The table lists the substitution energy and distance to the site's neighbours of 15 mercury-doped crystals, calculated with MACE-MPA-0 in MACE 0.3.16.

```
crystal         crystal structure                             defect  substitution energy (eV)  mean distance to neighbours (Å)
AlInBAs3                     P3m1         Hg-doped, cell of 24 atoms                       0.6                            2.597
Ta2Al5Ag                   P4/mmm         Hg-doped, cell of 32 atoms                       1.4                            2.890
Al3Ru2                     I4/mmm         Hg-doped, cell of 25 atoms                       2.8                            2.868
Ga                           Cmce         Hg-doped, cell of 32 atoms                       0.3                            2.851
Ba3Na2SrLi2H12              P-4m2         Hg-doped, cell of 40 atoms                       3.2                            2.032
Zn4SeS3                       R3m         Hg-doped, cell of 32 atoms                       1.5                            2.546
Ga4B2SbP5                    P3m1         Hg-doped, cell of 48 atoms                       2.0                            2.465
GaInSe2                         –  Hg-doped, sheet, cell of 32 atoms                       0.6                            2.793
Ba2ZnSb2                     Ibam         Hg-doped, cell of 30 atoms                       0.4                            2.952
MgAlB4                       Immm         Hg-doped, cell of 24 atoms                       3.4                            2.561
AlGaO3                        R3c         Hg-doped, cell of 40 atoms                       5.8                            2.278
Al7Si                      P4/mmm         Hg-doped, cell of 64 atoms                       0.3                            2.901
AlAgTe2                      P3m1         Hg-doped, cell of 36 atoms                       0.0                            2.918
AlGaIn2O6                      R3         Hg-doped, cell of 40 atoms                       4.9                            2.312
Ti3Ir                       Pm-3n         Hg-doped, cell of 32 atoms                       1.9                            2.838
```

The distance to the site's neighbours spans from 2.032 Å for Hg-doped Ba3Na2SrLi2H12 to 2.952 Å for Hg-doped Ba2ZnSb2. In most cases, the distance to the site's neighbours is smaller where the substitution energy is higher. The trend does not hold for Hg-doped Al3Ru2 and Hg-doped AlInBAs3. Although the substitution energy of Hg-doped Al3Ru2 is higher (2.8 eV versus 0.6 eV), its distance to the site's neighbours, 2.868 Å, is larger than that of Hg-doped AlInBAs3, 2.597 Å. All defects are neutral, and their energies refer to atoms exchanged with the pure elements.